Each row of the table is one of 10 crystals of three elements. The columns hold mean nearest-neighbour distance, density of states near the Fermi level and degree of spin polarisation near the Fermi level, and these were computed in VASP 6.6.1 with rev-vdW-DF2.

| crystal | mean nearest-neighbour distance (Å) | DOS within 0.2 eV of the Fermi level (states/eV per atom) | degree of spin polarisation (%) |
|---|---|---|---|
| Zn2CrSe4 (P-42m) | 2.3806 | 0.3 | 100.0 |
| CrPTe3 (C2/m) | 2.5699 | 0.4 | 3.2 |
| Mn2Ge2O5 (P-3m1) | 2.0403 | 0.5 | 68.1 |
| TiBiO3 (P4mm) | 2.0129 | 0.5 | 31.3 |
| ZrTiCl6 (P-31m) | 2.4538 | 0.5 | 78.8 |
| VAsI (P-6m2) | 2.6713 | 0.7 | 82.8 |
| MoSbF (P-6m2) | 2.5357 | 0.8 | 47.2 |
| ZnFeSe2 (P-4m2) | 2.4814 | 0.9 | 75.6 |
| Co3Ni2Ag (P-3m1) | 2.4696 | 1.2 | 71.5 |
| V2TeSe2 (R3m) | 2.5742 | 1.2 | 81.9 |

Knowing the mean nearest-neighbour distance of a crystal here tells us little about its degree of spin polarisation near the Fermi level. The two are not clearly related. It helps to look at a subset. Among the crystals, 3 contain selenium. Their mean degree of spin polarisation near the Fermi level is 85.8 %, against 54.7 % for the remaining ones.